# Computed mean nearest-neighbour distance and maximum zone-centre phonon frequency without LO shift of crystals that contain magnesium

The table below gives the mean nearest-neighbour distance and maximum zone-centre phonon frequency without LO shift of 7 crystals that contain magnesium, all calculated with SG4 in VASP 6.6.1.

```
crystal   structure  mean nearest-neighbour distance (Å)  max. phonon at Γ, no LO shift (cm⁻¹)
MgHg3Te4      P-43m                                2.801                                 243.2
Mg5ZnTe6      P-31m                                2.904                                 295.3
MgCdSeS        Pmm2                                2.501                                 334.4
Ba2MgO3       P-3m1                                2.504                                 474.0
Ca2MgO3       P-3m1                                2.280                                 553.5
MgHfN2     I4_1/amd                                2.183                                 564.1
MgGeN2        I-42d                                1.921                                 739.8
```

- There is a tendency for the mean nearest-neighbour distance to be smaller in crystals whose maximum zone-centre phonon frequency without LO shift is higher.
- An exception is Mg5ZnTe6: its maximum zone-centre phonon frequency without LO shift is higher than that of MgHg3Te4 (295.3 cm⁻¹ against 243.2 cm⁻¹), yet its mean nearest-neighbour distance is larger (2.904 Å against 2.801 Å).
- The maximum zone-centre phonon frequency without LO shift is highest for MgGeN2 (739.8 cm⁻¹) and lowest for MgHg3Te4 (243.2 cm⁻¹).